### Screening of films with (001) faces: surface energy and mean nearest-neighbour distance

Listed below are the surface energy and mean nearest-neighbour distance of 10 films with (001) faces, as obtained from calculations at the PET-MAD-S 1.6 level with UPET.

```
crystal,crystal structure,film,surface energy (J/m²),mean nearest-neighbour distance (Å)
MgGeO3(001),C2/c,7.7 Å,1.5,1.7736
Ti2GeO6(001),C2,5.9 Å,1.8,1.6932
HfO2(001),Pbca,5.1 Å,1.8,2.0073
WPbS4(001),I4_1/a,7.8 Å,0.1,2.3029
HfN(001),rock salt,13.5 Å,1.4,2.2169
PtSi(001),Pnma,5.9 Å,1.5,2.4189
Mn(001),fcc,13.8 Å,3.8,2.4419
Cu2Rh(001),I4/mmm,10.9 Å,1.8,2.5420
Zr2N(001),rutile,4.9 Å,2.4,2.1132
In(001),fcc,21.1 Å,0.4,3.3158
```

The mean nearest-neighbour distance ranges from 1.6932 Å for Ti2GeO6(001) to 3.3158 Å for In(001). Taken across the table, mean nearest-neighbour distance and surface energy vary without any evident pattern between them. For PtSi(001) the mean nearest-neighbour distance is 2.4189 Å, for Mn(001) it is 2.4419 Å, practically the same. Their surface energy, however, is 1.5 J/m² and 3.8 J/m² respectively.